The table below lists the band gap and volume per atom of 6 crystals of space group C2, all calculated with PBE in VASP.

| crystal | band gap (eV) | volume per atom (Å³) |
|---|---|---|
| HfCoNiSi2 | 0.00 | 13.492 |
| W2MoSi3Ge3 | 0.00 | 14.499 |
| Hf3WSi2 | 0.00 | 17.499 |
| Ti3GeO8 | 3.45 | 23.888 |
| CsTlBi2O4 | 2.34 | 26.076 |
| ZnCdHg4Te6 | 0.71 | 32.871 |

There is a general tendency for the volume per atom to be larger in crystals whose band gap is larger. This is not without exceptions. Ti3GeO8, whose band gap of 3.45 eV is larger than that of ZnCdHg4Te6 (0.71 eV), has a volume per atom of 23.888 Å³, which is smaller than the 32.871 Å³ of ZnCdHg4Te6. Among the entries, ZnCdHg4Te6 has the largest volume per atom at 32.871 Å³, while HfCoNiSi2 has the smallest, at 13.492 Å³.

Because PBE usually overestimates volumes slightly, the densities it gives are slightly lower than measured.